**Volume per atom and density: results for elemental crystals**

Calculations with RPBE in VASP 6.6.1 gave volume per atom and density for 10 elemental crystals, as tabulated below.

| crystal | structure | volume per atom (Å³) | density (g/cm³) |
|---|---|---|---|
| P | P6/mmm | 14.51 | 3.54 |
| Ga | bcc | 19.92 | 5.81 |
| Ge | C2/c | 19.82 | 6.08 |
| Co | P-3m1 | 11.15 | 8.78 |
| Ge | P4_32_12 | 22.15 | 5.45 |
| Al | fcc | 16.75 | 2.67 |
| Sb | Fddd | 30.21 | 6.69 |
| Si | Ia-3 | 18.71 | 2.49 |
| Sc | fcc | 25.84 | 2.89 |
| Tl | diamond | 49.27 | 6.89 |

The data show no consistent pattern between volume per atom and density. Density equals mean atomic mass over volume per atom. For mass in u and volume in Å³, the factor 1.6605 converts the ratio to g/cm³. Co has the highest density, 8.78 g/cm³, and Si the lowest, 2.49 g/cm³.